## Single layers: electron affinity, band gap and ionisation energy

This table holds calculated electron affinity, band gap and ionisation energy for 8 single layers. The method is vdW-DF-C09, the program SIESTA 5.4.2. Before these calculations, all structures had been relaxed with PBEsol.

```
crystal      electron affinity (eV)  band gap (eV)  ionisation energy (eV)
Zr2TiSnS8                      5.61          0.615                   6.225
Hf2TiSnS8                      5.62          0.597                   6.212
Bi4Sb2Te2S7                    5.11          0.988                   6.098
ZrHfTiSnS8                     5.58          0.644                   6.224
Bi4Sb2Te9                      4.37          0.857                   5.229
Bi4Sb2S9                       5.35          0.736                   6.081
Bi4Sb2Te4S5                    4.90          0.599                   5.503
Bi4Sb2Te6S3                    4.61          0.806                   5.420
```

As a rule, where the ionisation energy is higher, the electron affinity is larger too. Compare Zr2TiSnS8 with Hf2TiSnS8: ionisation energy 6.225 eV against 6.212 eV, electron affinity 5.61 eV against 5.62 eV. The ionisation energy of Zr2TiSnS8 is higher, and still its electron affinity is smaller. For the 4 crystals that contain tellurium, the mean electron affinity is 4.75 eV. For the rest it is 5.54 eV.